## Density and lattice parameter a of crystals of space group P3m1 that contain germanium

Using SIESTA with RPBE, the density and lattice parameter a were calculated for 6 crystals of space group P3m1 that contain germanium. The table below shows what came out. The mean atomic mass in the table comes from the formula of each crystal, not from the calculations.

| crystal | mean atomic mass (u) | density (g/cm³) | a (Å) |
|---|---|---|---|
| ZnGeN2 | 41.5 | 5.527 | 3.2615 |
| MgGeN2 | 31.2 | 4.016 | 3.2980 |
| CdGeN2 | 53.3 | 5.989 | 3.4064 |
| SnGeSiC | 57.9 | 4.856 | 3.8042 |
| Si2Ge | 42.9 | 3.198 | 3.9806 |
| Si5Ge6Pb | 65.3 | 4.390 | 4.0914 |

In this table, a larger lattice parameter a mostly comes with a higher mean atomic mass. We should read this as a tendency, since not every pair of crystals follows it. One exception is given by MgGeN2 and ZnGeN2, with values of lattice parameter a of 3.2980 Å and 3.2615 Å and values of mean atomic mass of 31.2 u and 41.5 u. Here the crystal with the larger lattice parameter a, MgGeN2, has the lower mean atomic mass. On average, the lattice parameter a is 3.9587 Å for the 3 crystals that contain silicon and 3.3220 Å for all the others. Among these crystals, the lattice parameter a is largest for Si5Ge6Pb, where it reaches 4.0914 Å. It is smallest for ZnGeN2, at 3.2615 Å.